**On the maximum instantaneous d-shell moment and maximum lasting d-shell moment of crystals of three elements**

Calculations with w2dynamics 1.1.5 on the bands of Quantum ESPRESSO 7.5 at the PBEsol+DMFT level furnish the maximum instantaneous d-shell moment and maximum lasting d-shell moment of the 11 crystals of three elements collected in the following table. The crystal structures had previously been relaxed with r2SCAN. The calculations assume a paramagnet at 600 K.

| crystal | structure | max. instantaneous moment of a d shell (μB) | max. lasting moment of a d shell (μB) |
|---|---|---|---|
| CrPd3Pt | Cm | 4.13 | 3.98 |
| ZrVN2 | P4/mmm | 2.65 | 2.36 |
| Ba2NiF6 | I4/mmm | 1.95 | 1.93 |
| NiCuO2 | Pmmm | 1.87 | 1.81 |
| HfMo2N | Cmmm | 1.76 | 0.11 |
| TiAl5Ir | P4/mmm | 1.66 | 0.17 |
| Sr2VO4 | I4/mmm | 1.57 | 0.68 |
| HfTiO | P2/m | 1.56 | 0.07 |
| NbGaO2 | R-3m | 1.53 | 0.09 |
| IrRuO4 | Cmmm | 1.50 | 0.36 |
| ZrInNi4 | F-43m | 1.02 | 0.09 |

- No crystal in the table exceeds CrPd3Pt in maximum lasting d-shell moment (3.98 μB), and none falls below HfTiO (0.07 μB).
- Taken as a whole, the table shows the maximum lasting d-shell moment increasing with the maximum instantaneous d-shell moment, albeit not in every case.
- Compare HfMo2N with Sr2VO4: the maximum instantaneous d-shell moment is larger for HfMo2N (1.76 μB, against 1.57 μB), whereas the maximum lasting d-shell moment is smaller (0.11 μB, against 0.68 μB).